Calculated lattice parameter a and density for 11 crystals of space group F-43m that contain sulfur are given in the table. The calculations used PBE as implemented in the unnamed plane-wave code.

| crystal | a (Å) | density (g/cm³) |
|---|---|---|
| TaTeS | 10.636 | 7.521 |
| Ag8S3O | 10.588 | 5.457 |
| LiZr4CuS8 | 10.513 | 3.955 |
| LiHf4CuS8 | 10.443 | 6.070 |
| LiTi4CuS8 | 10.079 | 3.363 |
| Ag8SO3 | 9.949 | 6.361 |
| GaMo4S8 | 9.814 | 4.989 |
| LiMn4CuS8 | 9.764 | 3.901 |
| CuSO4 | 7.905 | 2.146 |
| ZnSO4 | 7.871 | 2.199 |
| BeSO4 | 7.134 | 1.922 |

The lattice parameter a ranges from 7.134 Å for BeSO4 to 10.636 Å for TaTeS. Crystals with a larger lattice parameter a tend to have a higher density as well, although the trend is not strict. One departure from the trend: LiZr4CuS8 has a larger lattice parameter a than Ag8SO3 (10.513 Å versus 9.949 Å), while its density is lower (3.955 g/cm³ versus 6.361 g/cm³). Likewise, LiTi4CuS8 has a larger lattice parameter a than GaMo4S8 (10.079 Å compared with 9.814 Å), while the density of LiTi4CuS8, 3.363 g/cm³, is lower than the 4.989 g/cm³ found for GaMo4S8. For TaTeS the lattice parameter a is 10.636 Å, and for LiZr4CuS8 it is 10.513 Å, so the two are close. Their densities, however, are 7.521 g/cm³ and 3.955 g/cm³.